## Table of band gaps for crystals that contain caesium

For 15 crystals that contain caesium, the band gaps were calculated with r2SCAN, using VASP 6.6.1, and are collected in the table below. Before these calculations, the structures had been relaxed with PBEsol. Unlike the other columns, the mean atomic mass comes from the formula alone and was not calculated.

```
crystal                    mean atomic mass (u)  band gap (eV)
CsMo2BO8 (P-3m1)                             39            3.8
CsLaTi2S6 (P-6m2)                            56            0.0
CsNiCl3 (P6_3/mmc)                           60            2.2
Cs3KPd2Cl8 (Fmmm)                            67            2.0
CsLaSn2S6 (P4/mmm)                           70            0.0
Cs2Ba2BrCl5 (Cmmm)                           80            5.2
CsLaTi2Se6 (P-6m2)                           84            0.0
Cs2OsBr3Cl3 (Fmm2)                           89            0.0
CsPbCl3 (R3m)                                89            2.3
CsKSI3Br3 (R3m)                              92            0.9
CsSnI2Cl (Pmmm)                             108            1.8
Cs3Bi2Br9 (P-3m1)                           110            2.8
CsLaTi2Te6 (P-6m2)                          113            0.0
Cs2SnI5Br (I4mm)                            122            0.3
CsSnI3 (cubic perovskite)                   126            0.3
```

Averaged over the 4 crystals that contain lanthanum, the band gap comes to 0.0 eV, compared with 2.0 eV for the rest. In this table, the band gap and the mean atomic mass show no clear relation to each other.

The calculations say nothing about whether all of these crystals can be made. Some of them have so far only been described on paper.